For 10 crystals of two elements, the volume per atom, minimum optical phonon frequency, formation energy and maximum zone-centre phonon frequency without LO shift were calculated with PBEsol using GPAW 26.7.0, and the results are collected below.

| crystal | volume per atom (Å³) | min. optical phonon at Γ (cm⁻¹) | formation energy (eV/atom) | max. phonon at Γ, no LO shift (cm⁻¹) |
|---|---|---|---|---|
| ReC2 (P6_3/mmc) | 9.415 | −66.3 | 1.3284 | 625.5 |
| GaSb (I-4m2) | 22.767 | 53.6 | −0.0063 | 150.4 |
| Hf2Ag (I4/mmm) | 19.951 | 111.0 | −0.1414 | 163.6 |
| CsO2 (I4/mmm) | 22.249 | 129.7 | −0.8466 | 1194.3 |
| OsB2 (P6_3/mmc) | 8.926 | 133.1 | −0.2361 | 722.0 |
| PdPt (P4/mmm) | 14.759 | 150.3 | −0.0276 | 215.4 |
| RuSi (P2_13) | 12.946 | 161.6 | −0.6813 | 446.3 |
| Ni3Ge (Cu3Au type) | 10.982 | 172.3 | −0.3443 | 300.1 |
| LiPb (WC type) | 22.939 | 176.5 | −0.2466 | 346.9 |
| AlN (wurtzite) | 10.535 | 233.2 | −1.4467 | 712.8 |

Across the table, a higher minimum optical phonon frequency generally occurs with a lower formation energy. Exceptions exist. One is LiPb, whose minimum optical phonon frequency of 176.5 cm⁻¹ is higher than the 129.7 cm⁻¹ of CsO2, while its formation energy of −0.2466 eV/atom is higher than the −0.8466 eV/atom of CsO2. Of all entries, ReC2 has the highest formation energy, at 1.3284 eV/atom, and AlN the lowest formation energy, at −1.4467 eV/atom. In this table, imaginary phonon frequencies are listed as negative values. Any negative entry therefore means that the structure is unstable in the given form.